Using UPET 0.3.1 at the PET-OMat-S level, we obtain the distance to the site's neighbours and change in volume per atom for 16 point defects in crystals that contain cobalt. The table below summarizes them.

```
crystal,crystal structure,defect,mean distance to neighbours (Å),change in volume (%)
Fe2Co3Cu3,P4mm,8.33% Zn,2.55,0.48
Co4SiGe3,R3,"6.25% Fe, −1% biaxial strain in the (0001) plane",2.60,-0.05
CoRuSi,P-62m,"Ni-doped, cell of 27 atoms",2.49,-0.80
Fe2Co3Ni3,P-4m2,8.33% Li,2.51,0.27
Fe4CoNiPt2,Cm,12.5% Ag,2.68,0.42
CoTe,NiAs type,6.25% Fe,2.62,-0.12
Co2NiRuSi8,P4/mmm,"Al-doped, cell of 24 atoms",2.59,3.37
TaCo2Ir,P4/mmm,25% Ti,2.63,-1.12
Co3Rh,Cu3Au type,"Au-doped, cell of 32 atoms",2.61,0.94
TaNbCo6,P4/mmm,8.33% Cu,2.58,0.89
Co4Cu3,P3m1,4.17% Ni,2.50,-0.01
FeCo2Sn3,Pmma,16.7% Ge,2.54,-3.33
CoAs,Pnma,"Sn-doped, cell of 32 atoms",2.54,1.51
Ti2Al3Co3,R3m,16.7% Cd,2.98,3.08
AlFeCo2,Heusler,"Ni-doped, cell of 32 atoms",2.48,-0.30
CoP3,Im-3,8.33% Te,2.46,5.14
```

Knowing the distance to the site's neighbours of a crystal in this table tells little about its change in volume per atom. Consider Ni-doped AlFeCo2 and CoP3 with 8.33% Te. Their distance to the site's neighbours nearly coincides at 2.48 Å and 2.46 Å, while the change in volume per atom takes the distinct values -0.30 % and 5.14 %.